The following table collects calculated distance to the site's neighbours, change in volume per atom and gap between filled and empty levels for 18 sulfur-doped crystals that contain selenium. We obtain them with PBE+D3(BJ) in GPAW.

```
crystal,crystal structure,defect,mean distance to neighbours (Å),change in volume (%),gap between filled and empty levels (eV)
ZrHf2Se6,P-3m1,"S-doped, cell of 36 atoms",2.553,-0.394,0.16
ZrSn3Se8,P-3m1,"S-doped, cell of 36 atoms",2.593,-0.427,0.06
Ga4TeSe3,P3m1,"S-doped, cell of 48 atoms",2.399,-0.456,0.47
BiSe,P-3m1,"S-doped, cell of 36 atoms",2.780,-0.472,0.00
HfSnSe4,P-3m1,"S-doped, cell of 24 atoms",2.555,-0.573,0.30
SnSe2,CdI2 type,"S-doped, cell of 27 atoms",2.614,-0.623,0.36
As2Se3,C2/m,"S-doped, cell of 30 atoms",2.507,-0.625,0.59
WMo2Se6,Cm,"S-doped, cell of 27 atoms",2.408,-0.632,0.77
Ga4Te3Se,P3m1,"S-doped, cell of 32 atoms",2.450,-0.647,0.27
InSe,P6_3/mmc,"S-doped, cell of 32 atoms",2.551,-0.650,0.46
Ga2In2TeSe3,P3m1,"S-doped, cell of 32 atoms",2.544,-0.657,0.20
GaIn3TeSe3,P3m1,"S-doped, cell of 32 atoms",2.554,-0.657,0.29
Ga3InSe4,P3m1,"S-doped, cell of 32 atoms",2.400,-0.696,0.59
WSe2,P6_3/mmc,"S-doped, cell of 24 atoms",2.412,-0.707,0.86
WMo3TeSe7,Cm,"S-doped, cell of 24 atoms",2.409,-0.713,0.69
WMoSe4,P-6m2,"S-doped, cell of 24 atoms",2.405,-0.719,0.77
GaInTeSe,P-6m2,"S-doped, cell of 32 atoms",2.534,-1.517,0.00
Ga2TeSe,P-6m2,"S-doped, cell of 32 atoms",2.390,-1.681,0.38
```

Splitting the table, we find a mean gap between filled and empty levels of 0.77 eV for the 4 crystals that contain tungsten and of 0.29 eV for all others. The gap between filled and empty levels and the distance to the site's neighbours tend to move in opposite directions: a larger gap between filled and empty levels usually comes with a smaller distance to the site's neighbours. S-doped SnSe2 runs against this tendency: its gap between filled and empty levels is larger than that of S-doped GaInTeSe (0.36 eV against 0.00 eV), yet its distance to the site's neighbours is larger (2.614 Å against 2.534 Å). S-doped WSe2 and S-doped Ga2TeSe also break the tendency: S-doped WSe2 has the larger gap between filled and empty levels, 0.86 eV against 0.38 eV, but its distance to the site's neighbours of 2.412 Å is larger than the 2.390 Å of S-doped Ga2TeSe.